**Band gap, formation energy and volume per atom, crystals of space group C2/m**

The table below holds band gap, formation energy and volume per atom for 18 crystals of space group C2/m. All values were calculated with PBE+D3(BJ) using CP2K 2026.2.

```
crystal	band gap (eV)	formation energy (eV/atom)	volume per atom (Å³)
Lu2AlGaO6	3.3	-2.9351	11.1
Ca2SnPbO6	1.1	-2.0174	13.6
InSbTe3	0.0	-0.1839	31.3
In2Si2O7	2.7	-2.2490	12.3
Li2ZnGeO4	2.4	-1.8201	9.1
Al3Ag	0.0	0.0045	16.1
LiBiCl4	2.8	-1.3658	25.5
AlInO3	2.3	-2.2877	12.1
HgBiO2	1.0	-0.7366	19.7
ZnGeO3	1.2	-1.5084	10.8
ZnSiO3	2.8	-2.1041	9.6
Bi4SbBrO4	0.0	-0.8217	20.5
Sb2Te3	0.0	-0.0770	31.9
Bi4PBrO4	0.2	-0.8091	19.3
BiSbS3	0.4	-0.3838	24.0
Mg2SnBr6	2.7	-1.4319	29.0
Li2CdGeO4	1.9	-1.6907	10.4
Sr2SnPbO6	1.0	-2.0225	14.5
```

- Of all entries, Sb2Te3 has the largest volume per atom and Li2ZnGeO4 the smallest (31.9 Å³ and 9.1 Å³).
- In most rows a higher formation energy goes with a larger volume per atom.
- Counterexample: formation energy of Al3Ag is higher than that of Mg2SnBr6 (0.0045 eV/atom, -1.4319 eV/atom), yet the volume per atom of Al3Ag is smaller (16.1 Å³, 29.0 Å³).
- Crystals that contain oxygen: 12, mean volume per atom 13.6 Å³. All others: mean 26.3 Å³.